**Minimum optical phonon frequency, elastic constant C33 and elastic constant C44 for a set of crystals of space group R3m**

The following table gives the calculated minimum optical phonon frequency, elastic constant C33 and elastic constant C44 for each of 8 crystals of space group R3m. All values were obtained with PET-OMat-S in UPET.

| crystal | min. optical phonon at Γ (cm⁻¹) | C33 (GPa) | C44 (GPa) |
|---|---|---|---|
| Al2In2AsN5 | 59 | 194 | 55.9 |
| VCrCd2Pt2 | 43 | 143 | 16.1 |
| CoRu3Mo3 | 54 | 424 | 86.3 |
| Ge2SnN4 | 123 | 394 | 110.9 |
| Al2GaTlBAs5 | 26 | 136 | 27.6 |
| FeCo2Pd2 | 40 | 297 | 12.9 |
| Al4CoAs4Se | 44 | 102 | 25.6 |
| Li2Cd2AsN | 70 | 120 | 30.4 |

A general tendency may be observed here: the higher the minimum optical phonon frequency, the higher, as a rule, the elastic constant C44. The tendency does not hold in every case. Compare VCrCd2Pt2 and Al2GaTlBAs5: the former has the higher minimum optical phonon frequency (43 cm⁻¹ against 26 cm⁻¹), but its elastic constant C44 is lower (16.1 GPa against 27.6 GPa). The tendency also fails for Li2Cd2AsN compared with CoRu3Mo3. The minimum optical phonon frequency of Li2Cd2AsN is higher, 70 cm⁻¹ as opposed to 54 cm⁻¹, yet Li2Cd2AsN has the lower elastic constant C44, 30.4 GPa as against 86.3 GPa. The highest minimum optical phonon frequency in the table belongs to Ge2SnN4 (123 cm⁻¹), the lowest to Al2GaTlBAs5 (26 cm⁻¹). The mean minimum optical phonon frequency is 84 cm⁻¹ among the 3 crystals that contain nitrogen and 41 cm⁻¹ among the rest.